### Table of change in volume per atom, distance to the site's neighbours and maximum gap near the Fermi level for tin-doped crystals

Below are 8 tin-doped crystals. For each, the table gives change in volume per atom, distance to the site's neighbours and maximum gap near the Fermi level as calculated with r2SCAN+D3(BJ) in VASP.

\begin{tabular}{lrrrrr}
\hline
crystal & crystal structure & defect & change in volume (\%) & mean distance to neighbours (Å) & max. gap near the Fermi level (eV) \\
\hline
Bi2Sb2Te5Se & Cm & Sn-doped, cell of 30 atoms & -1.19 & 3.101 & 0.411 \\
BiBr3 & C2/m & Sn-doped, cell of 32 atoms & -0.88 & 2.792 & 1.545 \\
BiI & C2/m & Sn-doped, cell of 24 atoms & -0.59 & 2.971 & 0.362 \\
Bi4Se3 & R-3m & Sn-doped, cell of 28 atoms & -0.54 & 2.994 & 0.210 \\
Bi4As2Se3 & P-3m1 & Sn-doped, cell of 36 atoms & -0.05 & 3.035 & 0.485 \\
GaBP2 & R3m & Sn-doped, cell of 28 atoms & 1.52 & 2.416 & 0.535 \\
Ga3InSe3S & P3m1 & Sn-doped, cell of 32 atoms & 2.20 & 2.663 & 0.338 \\
SiS2 & P2\_1/c & Sn-doped, cell of 36 atoms & 2.28 & 2.396 & 3.097 \\
\hline
\end{tabular}

For distance to the site's neighbours, the top value is 3.101 Å, for Sn-doped Bi2Sb2Te5Se. The bottom value is 2.396 Å, for Sn-doped SiS2. Change in volume per atom and distance to the site's neighbours tend to move in opposite directions. Where the change in volume per atom is larger, the distance to the site's neighbours is mostly smaller. Sn-doped Bi4As2Se3 goes against this: its change in volume per atom is larger than that of Sn-doped BiBr3 (-0.05 % against -0.88 %), yet its distance to the site's neighbours is larger (3.035 Å against 2.792 Å). Crystals that contain bismuth number 5. On average their distance to the site's neighbours is 2.979 Å. For the remaining crystals it is 2.492 Å.